## Computed effective hole mass and band gap for crystals that contain silicon

Using PBE in CP2K, we calculated the effective hole mass and band gap of 17 crystals that contain silicon, and the results are listed below. Unlike the other columns, the mean atomic mass comes straight from the formula rather than from the calculations.

| crystal | hole mass (mₑ) | band gap (eV) | mean atomic mass (u) |
|---|---|---|---|
| Zr2HfSiO8 (I-4) | 2.17 | 4.023 | 43 |
| Hf2SiN4 (I-42d) | 0.97 | 1.604 | 63 |
| Zr2TiSiO8 (Cmm2) | 2.40 | 2.098 | 32 |
| Mg4SiSnO8 (P2/m) | 2.60 | 3.347 | 27 |
| HfSi2SnO8 (Imm2) | 1.70 | 2.477 | 40 |
| Cs2Li2SiO4 (P-1) | 4.22 | 3.793 | 41 |
| Y2Si3P4O3 (P-42_1m) | 0.87 | 1.302 | 36 |
| Hf2Si4GeSnO16 (P-4m2) | 2.17 | 1.325 | 38 |
| HfSi5N8 (R-3m) | 0.62 | 1.901 | 31 |
| NaLiSi2 (C2/c) | 1.03 | 0.546 | 22 |
| Hf3Si3N8 (Imm2) | 0.68 | 1.338 | 52 |
| Si5Ge3 (Amm2) | 0.15 | 0.396 | 45 |
| Zn4Si2GeSnN8 (P1) | 1.02 | 1.937 | 39 |
| Si4Ge5Sn (I-4m2) | 0.10 | 0.356 | 59 |
| Si4GePbN8 (Pm) | 1.50 | 1.608 | 36 |
| Si2SnCO8 (P3) | 2.29 | 2.537 | 26 |
| HfSi4C5 (I-4) | 1.29 | 1.881 | 35 |

A larger band gap mostly comes with a larger effective hole mass in this table, though not in every case. Counterexample: Zn4Si2GeSnN8, band gap 1.937 eV, effective hole mass 1.02 mₑ, against Hf2Si4GeSnO16, band gap 1.325 eV, effective hole mass 2.17 mₑ. The band gap is larger for Zn4Si2GeSnN8, the effective hole mass smaller. A further exception is HfSi5N8 compared with NaLiSi2. Its band gap is larger, 1.901 eV against 0.546 eV, but its effective hole mass of 0.62 mₑ is smaller than the 1.03 mₑ of NaLiSi2. Of all entries, Cs2Li2SiO4 has the largest effective hole mass at 4.22 mₑ, and Si4Ge5Sn has the smallest effective hole mass at 0.10 mₑ.

Expect the PBE band gaps to be on the small side compared with measured values.